## Table of volume per atom and density for crystals that contain magnesium

For 9 crystals that contain magnesium the calculated volume per atom and density are given below. The calculations used SevenNet-0 and were run in SevenNet. The mean atomic mass is not a calculated result. It follows directly from the formula.

| crystal | structure | volume per atom (Å³) | density (g/cm³) | mean atomic mass (u) |
|---|---|---|---|---|
| Mg4TeSe3 | P3m1 | 28.7 | 3.3 | 57.72 |
| Mg2Sc3GaO8 | R-3m | 11.9 | 3.8 | 27.23 |
| MgSnO2 | Pm | 15.9 | 4.6 | 43.75 |
| MgCdO2 | P3m1 | 14.6 | 4.8 | 42.18 |
| MgSn2O4 | Imma | 14.2 | 5.5 | 46.53 |
| MgPbSeS | P-6m2 | 23.9 | 5.9 | 85.63 |
| MgFePbH6 | F-43m | 8.9 | 6.1 | 32.60 |
| LaMgInO4 | I4mm | 13.0 | 6.2 | 48.86 |
| Li2MgCdAg4 | R-3m | 17.9 | 6.8 | 72.76 |

There is a tendency for volume per atom and mean atomic mass to go up together, with some exceptions. Compare MgSnO2 and LaMgInO4: volume per atom 15.9 Å³ and 13.0 Å³, mean atomic mass 43.75 u and 48.86 u. Here the crystal with the larger volume per atom has the lower mean atomic mass, against the trend. Of all entries, Mg4TeSe3 shows the largest volume per atom (28.7 Å³) and MgFePbH6 the smallest (8.9 Å³).